Energy above the bulk, work function and density of states near the Fermi level of sheets that contain molybdenum

Below are energy above the bulk, work function and density of states near the Fermi level of 9 sheets that contain molybdenum. The values come from PBE+D3(BJ) calculations run in GPAW.

| crystal | form | energy above the bulk (J/m²) | work function (eV) | DOS within 0.2 eV of the Fermi level (states/eV per atom) |
|---|---|---|---|---|
| TaMoSe4 | 4 layers | 0.66 | 5.454 | 0.56 |
| MoSO | 2 layers | 0.60 | 5.157 | 0.56 |
| TiMoSe4 | single layer | 0.57 | 5.559 | 0.55 |
| HfMoS4 | 2 layers | 0.53 | 6.179 | 0.52 |
| ReMo2S6 | 2 layers | 0.60 | 4.255 | 0.51 |
| NbMoSe2S2 | single layer | 0.61 | 5.636 | 0.46 |
| TaWMoS6 | 2 layers | 0.61 | 5.812 | 0.36 |
| Ta2ReMoS8 | 2 layers | 0.58 | 5.504 | 0.35 |
| WMoTe4 | 4 layers | 0.60 | 4.412 | 0.26 |

At the top of the work function range is HfMoS4 with 6.179 eV. At the bottom is ReMo2S6 with 4.255 eV. Work function and energy above the bulk show no clear relation in this table.